A look at maximum atomic spin moment and volume per atom in crystals of space group Pmmm that contain oxygen

Calculations with PBEsol, run in VASP 6.6.1, supplied the maximum atomic spin moment and volume per atom of the 11 crystals of space group Pmmm that contain oxygen collected in the table below. One column stands apart: the mean atomic mass is read off the formula, not obtained from the calculations.

| crystal | max. spin moment of an atom (μB) | mean atomic mass (u) | volume per atom (Å³) |
|---|---|---|---|
| KHf2FeO6 | 3.1 | 55 | 13.97 |
| Ba2CaFeO4 | 2.9 | 54 | 16.77 |
| Sr2CaFeO4 | 2.9 | 42 | 14.83 |
| MgFePb2O4 | 2.7 | 70 | 14.04 |
| Zn4Fe4CO | 2.6 | 51 | 12.11 |
| MnRuO4 | 2.5 | 37 | 9.75 |
| Nb2VWO8 | 1.7 | 46 | 11.15 |
| HfTiNbVO8 | 1.4 | 42 | 11.07 |
| Ti2TaVO8 | 1.3 | 38 | 10.63 |
| HfTiV2O8 | 1.0 | 38 | 10.58 |
| HfTiNb2O8 | 0.2 | 45 | 11.56 |

The largest volume per atom in the table belongs to Ba2CaFeO4, at 16.77 Å³, while MnRuO4 sits at the other end with 9.75 Å³. Broadly speaking, a larger volume per atom goes hand in hand with a higher mean atomic mass in this table. The comparison between Sr2CaFeO4 and Zn4Fe4CO breaks the pattern. The volume per atom is 14.83 Å³ for Sr2CaFeO4 and 12.11 Å³ for Zn4Fe4CO, but the mean atomic mass of Sr2CaFeO4, 42 u, is lower than the 51 u found for Zn4Fe4CO. Also at odds with the trend are Ba2CaFeO4 and MgFePb2O4. The volume per atom of Ba2CaFeO4 is larger (16.77 Å³ against 14.04 Å³ for MgFePb2O4), and yet MgFePb2O4 shows a mean atomic mass of 70 u while that of Ba2CaFeO4 is 54 u, so it is Ba2CaFeO4 whose mean atomic mass is lower. Although KHf2FeO6 and MgFePb2O4 share almost the same volume per atom, namely 13.97 Å³ and 14.04 Å³, they differ markedly in mean atomic mass, with 55 u and 70 u. It is worth keeping in mind that such calculations do not reveal whether every one of these crystals can be synthesised. Some are known only as theoretical structures.